Using r2SCAN+rVV10 as implemented in the unnamed code, we computed the maximum gap near the Fermi level, substitution energy and distance to the site's neighbours of 9 calcium-doped crystals. The table below summarizes these values.

\begin{tabular}{lrrrrr}
\hline
crystal & crystal structure & defect & max. gap near the Fermi level (eV) & substitution energy (eV) & mean distance to neighbours (Å) \\
\hline
SrLu2O4 & Cmcm & Ca-doped, cell of 28 atoms & 3.387 & -0.1 & 2.484 \\
La2MgMnO6 & R-3 & Ca-doped, cell of 40 atoms & 2.742 & 0.6 & 2.173 \\
ZnS & P6\_3mc & Ca-doped, cell of 32 atoms & 2.645 & -1.5 & 2.594 \\
LiO & P6\_3/mmc & Ca-doped, cell of 72 atoms & 2.220 & 0.5 & 2.239 \\
CdS & zinc blende & Ca-doped, cell of 32 atoms & 1.662 & -2.6 & 2.676 \\
YScGaN3 & P3m1 & Ca-doped, cell of 24 atoms & 1.288 & 3.5 & 2.370 \\
LiLa2FeO6 & R-3 & Ca-doped, cell of 40 atoms & 1.165 & 4.1 & 2.615 \\
SnS & Pnma & Ca-doped, cell of 32 atoms & 1.059 & -3.3 & 2.796 \\
Cu2ZnSnS4 & I-4 & Ca-doped, cell of 32 atoms & 0.273 & -1.9 & 2.649 \\
\hline
\end{tabular}

Crystals with a larger maximum gap near the Fermi level tend to have a smaller distance to the site's neighbours. An exception is Ca-doped SrLu2O4: its maximum gap near the Fermi level is larger than that of Ca-doped LiO (3.387 eV against 2.220 eV), yet its distance to the site's neighbours is larger (2.484 Å against 2.239 Å). The largest maximum gap near the Fermi level in the table belongs to Ca-doped SrLu2O4 (3.387 eV), and the smallest belongs to Ca-doped Cu2ZnSnS4 (0.273 eV). The 4 crystals that contain oxygen have a mean maximum gap near the Fermi level of 2.378 eV, while the others average 1.385 eV.

Energies of the neutral defects are given relative to the pure elements, with which atoms are exchanged.